This table collects calculated mean nearest-neighbour distances for 10 crystals of space group R3m. The calculations were carried out in VASP with rev-vdW-DF2. Unlike the other columns, the mean atomic mass comes straight from the formula rather than from the calculations.

<table>
<tr><th>crystal</th><th>mean atomic mass (u)</th><th>mean nearest-neighbour distance (Å)</th></tr>
<tr><td>Sc2SnTe4</td><td>102.7</td><td>2.90</td></tr>
<tr><td>LuTlPI</td><td>134.3</td><td>2.87</td></tr>
<tr><td>In2Ge2Te4S</td><td>101.9</td><td>2.84</td></tr>
<tr><td>GaSbTeSe2</td><td>95.4</td><td>2.80</td></tr>
<tr><td>GaInTeSe</td><td>97.8</td><td>2.66</td></tr>
<tr><td>ZnHgSeS</td><td>94.3</td><td>2.43</td></tr>
<tr><td>CoPtTeS</td><td>103.4</td><td>2.31</td></tr>
<tr><td>AlCuBrN</td><td>46.1</td><td>2.06</td></tr>
<tr><td>Si6Ge2PbC5</td><td>41.5</td><td>2.03</td></tr>
<tr><td>Nb2Si3GeC4</td><td>39.1</td><td>1.99</td></tr>
</table>

On the whole, crystals with a larger mean nearest-neighbour distance also have a higher mean atomic mass, although the pattern is not perfect. GaSbTeSe2 goes against this. Its mean nearest-neighbour distance is larger than that of CoPtTeS (2.80 Å against 2.31 Å), yet its mean atomic mass is lower (95.4 u against 103.4 u). Sc2SnTe4 comes out with the largest mean nearest-neighbour distance in the table, 2.90 Å, whilst Nb2Si3GeC4 has the smallest mean nearest-neighbour distance, 1.99 Å.